The entries of the following table give the band gaps of 12 crystals of space group C2/m, as computed with HSE06@PBE in GPAW 26.7.0. The crystal structures used here had been relaxed beforehand with r2SCAN. The mean atomic mass given in the table is not a calculated result but follows directly from the chemical formula.

```
crystal     mean atomic mass (u)  band gap (eV)
Ca2I3Br                     90.1            4.8
LaTaPb2O6                   83.0            3.0
CdSbS2Br                    75.6            2.3
Ta8Ag2O21                   64.5            4.2
LaYO3                       55.2            5.8
NaPSe2                      53.0            1.2
SiGe                        50.4            1.0
Ge3SnO8                     38.7            3.1
Zn3SiGe2N6                  37.8            2.3
HfSi3O8                     32.6            5.5
Zr2Al2O7                    31.7            5.5
Mg5ZnS6                     31.6            2.9
```

Here the band gap varies without any evident dependence on the mean atomic mass. At 5.8 eV, the band gap of LaYO3 is largest among these crystals, and at 1.0 eV, that of SiGe is smallest. Some of these crystals exist only on paper, and calculations of this kind do not reveal whether they can be made.